Films with (10-10) faces and their ionisation energy, electron affinity and minimum direct gap

Here are 9 films with (10-10) faces. The columns show ionisation energy, electron affinity and minimum direct gap. These are calculated values. The method is LDA, and the program is GPAW. Before these calculations, the structures were relaxed. The method for that step was PBE.

```
crystal         crystal structure                     film  ionisation energy (eV)  electron affinity (eV)  minimum direct gap (eV)
GaSb(10-10)              wurtzite                   15.2 Å                    4.69                   4.387                     0.31
ZnS(10-10)                 P6_3mc                    7.8 Å                    5.26                   4.582                     0.68
Zn3TeS2(10-10)                  –  10 Å, Te at the surface                    4.67                   3.988                     0.69
MgZnO2(10-10)                R-3m                    4.4 Å                    4.54                   3.663                     0.88
Si(10-10)                     R-3          8.9 Å, H-capped                    4.80                   4.063                     1.11
Al6As5P(10-10)               P31m                   18.1 Å                    5.53                   4.106                     1.60
AlInS3(10-10)                 R-3                    3.7 Å                    6.53                   4.775                     1.77
Si5PbC6(10-10)               P31m                   14.4 Å                    6.13                   4.591                     1.88
GaN(10-10)               wurtzite                    5.6 Å                    6.06                   4.230                     2.06
```

GaN(10-10) has the largest minimum direct gap in the table, at 2.06 eV. GaSb(10-10) has the smallest, at 0.31 eV. There is a trend here. Where the minimum direct gap is larger, the ionisation energy is mostly higher as well. Not every pair fits. MgZnO2(10-10) has the larger minimum direct gap, 0.88 eV compared with 0.31 eV for GaSb(10-10). Its ionisation energy, 4.54 eV, is lower than the 4.69 eV of GaSb(10-10). GaN(10-10) and AlInS3(10-10) break the tendency too. GaN(10-10) has the larger minimum direct gap, with 2.06 eV against 1.77 eV. Yet its ionisation energy is lower. It is 6.06 eV, against 6.53 eV for AlInS3(10-10). Group the crystals by whether they contain zinc. The 3 that do average 0.75 eV in minimum direct gap. The others average 1.46 eV.